**Crystals that contain zinc, calculated effective electron masses**

The table below lists the effective electron masses of 13 crystals that contain zinc, calculated with r2SCAN in VASP. The mean atomic mass is not a result of the calculations. It follows directly from the formula. Whether all of these crystals can be made is not something these calculations answer. Some of them exist only on paper.

```json
[
  {"crystal": "CsZnAs3O6 (R3)", "mean atomic mass (u)": 47.2, "electron mass (mₑ)": 0.91},
  {"crystal": "ZnP2C (I-42d)", "mean atomic mass (u)": 34.8, "electron mass (mₑ)": 0.61},
  {"crystal": "Mg6ZnO7 (R-3m)", "mean atomic mass (u)": 23.1, "electron mass (mₑ)": 0.48},
  {"crystal": "ZnSiP2 (I-42d)", "mean atomic mass (u)": 38.9, "electron mass (mₑ)": 0.34},
  {"crystal": "ZnSn2Pb3S6 (P4mm)", "mean atomic mass (u)": 93.1, "electron mass (mₑ)": 0.33},
  {"crystal": "ZnGa2S4 (I-4)", "mean atomic mass (u)": 47.6, "electron mass (mₑ)": 0.25},
  {"crystal": "MgZn3O4 (Pmm2)", "mean atomic mass (u)": 35.6, "electron mass (mₑ)": 0.25},
  {"crystal": "MgZn2CdO4 (Amm2)", "mean atomic mass (u)": 41.4, "electron mass (mₑ)": 0.23},
  {"crystal": "Zn2PbS3 (P-3m1)", "mean atomic mass (u)": 72.4, "electron mass (mₑ)": 0.22},
  {"crystal": "Zn2BeSeS2 (I-4m2)", "mean atomic mass (u)": 47.1, "electron mass (mₑ)": 0.21},
  {"crystal": "Mg3ZnCd2Se3S3 (Cm)", "mean atomic mass (u)": 58.0, "electron mass (mₑ)": 0.19},
  {"crystal": "MgZnCd3Te4Se (C222)", "mean atomic mass (u)": 101.6, "electron mass (mₑ)": 0.13},
  {"crystal": "ZnTe (wurtzite)", "mean atomic mass (u)": 96.5, "electron mass (mₑ)": 0.11}
]
```

- As a rule, the mean atomic mass tends to be lower where the effective electron mass is larger.
- Against the tendency, the mean atomic mass of ZnSn2Pb3S6 is higher than that of Zn2BeSeS2 (93.1 u against 47.1 u), even though ZnSn2Pb3S6 has the larger effective electron mass (0.33 mₑ against 0.21 mₑ).
- The 4 crystals that contain oxygen have a mean effective electron mass of 0.47 mₑ, the others one of 0.27 mₑ.
- CsZnAs3O6 has the largest effective electron mass in the table, 0.91 mₑ, and ZnTe the smallest, 0.11 mₑ.